**Density of states near the Fermi level and mean nearest-neighbour distance of films with (100) faces**

The density of states near the Fermi level and mean nearest-neighbour distance of 17 films with (100) faces were computed at the PBE level with GPAW. The table below collects the results.

| crystal | crystal structure | film | DOS within 0.2 eV of the Fermi level (states/eV per atom) | mean nearest-neighbour distance (Å) |
|---|---|---|---|---|
| ZrHfSi2(100) | – | 11 Å, Zr at the surface | 0.52 | 2.623 |
| SiSn(100) | I-4m2 | 8.0 Å | 0.44 | 2.746 |
| LaRhSi3(100) | I4mm | 6.4 Å | 0.43 | 2.545 |
| Al4CuRu(100) | I422 | 9.0 Å | 0.57 | 2.526 |
| Mg3Zn5Al2(100) | – | 8 Å, Al at the surface | 0.36 | 2.676 |
| MnGeSn(100) | P4/nmm | 10.8 Å | 0.68 | 2.580 |
| AuRhPb4(100) | I422 | 10.7 Å | 0.58 | 2.864 |
| Si2Ge2SnC(100) | Imm2 | 5.8 Å | 0.31 | 2.112 |
| Ti2SiSn(100) | Pmn2_1 | 5.7 Å | 0.75 | 2.651 |
| Zr3Si2(100) | P4/mbm | 10.7 Å | 1.00 | 2.635 |
| TiPdSi2(100) | Pmn2_1 | 7.8 Å | 0.56 | 2.504 |
| BaLi2Si(100) | Pmmn | 7.0 Å | 0.52 | 2.792 |
| TiAl4(100) | – | 11 Å, Al at the surface | 0.55 | 2.728 |
| Si2Ge3Pb(100) | I-4m2 | 4.1 Å | 0.59 | 2.552 |
| ScAg2(100) | – | 7 Å, Ag at the surface | 0.81 | 2.850 |
| CsO2(100) | I4/mmm | 6.7 Å | 2.32 | 1.896 |
| ZrTiSi2(100) | Pmn2_1 | 3.7 Å | 0.74 | 2.525 |

The density of states near the Fermi level showed no clear dependence on mean nearest-neighbour distance across the table. The highest density of states near the Fermi level was found for CsO2(100), at 2.32 states/eV per atom. The lowest density of states near the Fermi level belonged to Si2Ge2SnC(100), at 0.31 states/eV per atom.